Crystals that contain silicon: mean nearest-neighbour distance and density

Below are the mean nearest-neighbour distance and density of 15 crystals that contain silicon. They were calculated with rSCAN. The program was GPAW. Mean atomic mass comes directly from the formula. The calculations do not produce it.

```
crystal,structure,mean nearest-neighbour distance (Å),mean atomic mass (u),density (g/cm³)
TiPtSi,half-Heusler,2.5419,90,8.90
SiSn2,P3m1,2.6361,89,4.94
SiSn,P-3m1,2.5484,73,4.54
SiGe2,P3m1,2.4105,58,4.39
Si3Ge5,P-43m,2.4129,56,4.27
ZnAl2SiAs4,I-42m,2.4009,56,4.18
SiGe,Ama2,2.3809,50,3.91
SiGe,P-3m1,2.3987,50,3.91
SiGe,Imm2,2.3780,50,3.91
CoSi,P2_13,2.2992,44,6.80
FeSi,CsCl type,2.3725,42,6.78
Si2GeC,P-4m2,2.0758,35,3.87
YInSi2O7,C2,1.7336,34,4.51
GeSiC2,P3m1,1.9142,31,4.65
SiC,P6_3mc,1.8842,20,3.22
```

- No crystal in the table has a mean nearest-neighbour distance above that of SiSn2, which is 2.6361 Å. None has a mean nearest-neighbour distance below that of YInSi2O7, which is 1.7336 Å.
- As a rule, a higher mean atomic mass goes with a larger mean nearest-neighbour distance in this table.
- Compare TiPtSi with SiSn2. The mean atomic mass is higher for TiPtSi (90 u against 89 u). The mean nearest-neighbour distance is smaller for TiPtSi (2.5419 Å against 2.6361 Å). This runs against the tendency.